Calculated minimum direct gaps of crystals of space group Pm

Consider the following 8 crystals of space group Pm. Their minimum direct gaps were calculated using GPAW 26.7.0 at the PBE0@PBE level, and the results are given in the table. The crystal structures had been relaxed beforehand with PBEsol. The mean atomic mass is simply worked out from the formula, and so stands apart from the calculated values.

```json
[
  {"crystal": "La8Te3Se3N4", "minimum direct gap (eV)": 2.077, "mean atomic mass (u)": 99.28},
  {"crystal": "La8Se3N4O3", "minimum direct gap (eV)": 3.110, "mean atomic mass (u)": 80.68},
  {"crystal": "Cs2PNO6", "minimum direct gap (eV)": 5.873, "mean atomic mass (u)": 40.68},
  {"crystal": "Mg2ZnCdO4", "minimum direct gap (eV)": 3.509, "mean atomic mass (u)": 36.30},
  {"crystal": "Si3GeSn2N8", "minimum direct gap (eV)": 4.035, "mean atomic mass (u)": 36.17},
  {"crystal": "CsLiH2O2", "minimum direct gap (eV)": 5.509, "mean atomic mass (u)": 28.98},
  {"crystal": "Si2GeN4", "minimum direct gap (eV)": 6.130, "mean atomic mass (u)": 26.40},
  {"crystal": "AlB3N4", "minimum direct gap (eV)": 5.710, "mean atomic mass (u)": 14.43}
]
```

As a general tendency, where the minimum direct gap is larger, the mean atomic mass is lower. This does not hold for every pair. Although the minimum direct gap of Cs2PNO6 (5.873 eV) is larger than that of Si3GeSn2N8 (4.035 eV), the mean atomic mass of Cs2PNO6 is higher: 40.68 u against 36.17 u. Of all the crystals listed, Si2GeN4 has the largest minimum direct gap (6.130 eV) and La8Te3Se3N4 the smallest (2.077 eV).